We now look at 8 crystals of space group Pmmm. Their shear modulus, bulk modulus and longitudinal speed of sound, as given below, come from MACE-MPA-0 calculations carried out in MACE 0.3.16. Unlike the other columns, the mean atomic mass needs no calculation of the crystal. The formula fixes it.

| crystal | shear modulus (GPa) | bulk modulus (GPa) | mean atomic mass (u) | longitudinal speed of sound (km/s) |
|---|---|---|---|---|
| BaSrTiSnO6 | 88.21 | 148.6 | 49 | 6.6 |
| CoNiRu2 | 132.05 | 264.0 | 80 | 6.4 |
| AlFe2Cu | 57.56 | 142.6 | 51 | 5.6 |
| FeCo2Pt | 73.55 | 189.1 | 92 | 4.9 |
| FePdPt2 | 92.42 | 219.3 | 138 | 4.7 |
| Ni5Cu4Pd3Sn4 | 51.72 | 138.4 | 84 | 4.6 |
| NiCuPdSn | 54.57 | 135.7 | 87 | 4.6 |
| Mn2GaPt | 63.39 | 129.5 | 94 | 4.4 |

Crystals with a higher bulk modulus mostly have a higher shear modulus as well, although this is a tendency rather than a strict rule. Not every pair follows this. Although Ni5Cu4Pd3Sn4 has a higher bulk modulus than Mn2GaPt (138.4 GPa against 129.5 GPa), its shear modulus is lower (51.72 GPa against 63.39 GPa). The mean bulk modulus is 138.9 GPa among the 3 crystals that contain copper and 190.1 GPa among the rest. Among these crystals, CoNiRu2 has the highest bulk modulus, at 264.0 GPa, and Mn2GaPt the lowest bulk modulus, at 129.5 GPa.

Whether every one of these crystals can be made is not something these calculations can answer. Some exist only as calculated structures.